**Calculated lattice parameter a, maximum zone-centre phonon frequency without LO shift and band gap of crystals of space group P6_3mc that contain phosphorus**

Calculations with PBEsol in the unnamed code give the lattice parameter a, maximum zone-centre phonon frequency without LO shift and band gap of the 6 crystals of space group P6_3mc that contain phosphorus listed below.

| crystal | a (Å) | max. phonon at Γ, no LO shift (cm⁻¹) | band gap (eV) |
|---|---|---|---|
| NaHgP | 4.3270 | 229.7 | 0.000 |
| CaCdGeP2 | 3.9570 | 305.2 | 0.000 |
| NaSnP | 3.8679 | 318.1 | 0.565 |
| NaZnP | 4.0036 | 335.5 | 0.631 |
| NaMgP | 4.2834 | 364.2 | 0.793 |
| AlGaInP3 | 3.9437 | 445.0 | 1.006 |

Crystals with a higher maximum zone-centre phonon frequency without LO shift mostly have a larger band gap as well.